Results for crystals that contain indium: band gap and volume per atom

We calculated the band gap and volume per atom of 15 crystals that contain indium with r2SCAN+rVV10, using VASP 6.6.1. The results are collected in the table. The mean atomic mass in the table was taken from the formula, not calculated.

| crystal | band gap (eV) | volume per atom (Å³) | mean atomic mass (u) |
|---|---|---|---|
| InAlSb2 (P3m1) | 0.9 | 31.926 | 96.3 |
| In6Sn3Te11Se (Cm) | 0.0 | 31.137 | 120.4 |
| In8Te6SeS (Cmm2) | 0.0 | 31.007 | 112.2 |
| In2Sn (antifluorite) | 0.0 | 30.250 | 116.1 |
| In4SbAsP2 (Pmm2) | 0.3 | 28.289 | 89.7 |
| InGeBi3Se7 (P3m1) | 0.8 | 27.149 | 113.9 |
| Ga2In2SbP3 (P3m1) | 0.0 | 24.769 | 73.0 |
| In2O (Pn-3m) | 0.0 | 20.954 | 81.9 |
| In2PN (P-4m2) | 0.0 | 20.066 | 68.7 |
| Ga2InSbN2 (Imm2) | 0.0 | 16.927 | 67.3 |
| GaInN2 (P-62m) | 0.6 | 16.917 | 53.1 |
| Y3InN4 (Pm-3m) | 0.0 | 14.180 | 54.7 |
| YInN2 (P4/mmm) | 0.0 | 13.697 | 57.9 |
| YSc2InN4 (I4/mmm) | 1.0 | 12.572 | 43.7 |
| GaInN2 (P4/mmm) | 0.0 | 11.165 | 53.1 |

Crystals with a larger volume per atom mostly had a higher mean atomic mass as well, though not in every case. The trend did not hold for InAlSb2 and In2Sn: InAlSb2 had the larger volume per atom (31.926 Å³, against 30.250 Å³ for In2Sn), but its mean atomic mass, 96.3 u, was lower than that of In2Sn, 116.1 u. Likewise, GaInN2 (P-62m) had a larger volume per atom than YInN2, 16.917 Å³ as opposed to 13.697 Å³, while the mean atomic mass of GaInN2 (P-62m) was lower than that of YInN2, 53.1 u as opposed to 57.9 u. We split the table into the 7 crystals that contain nitrogen and the rest. Their mean volumes per atom were 15.075 Å³ and 28.185 Å³.

It was not shown by these calculations that all the crystals can be made. Some of them are only on paper.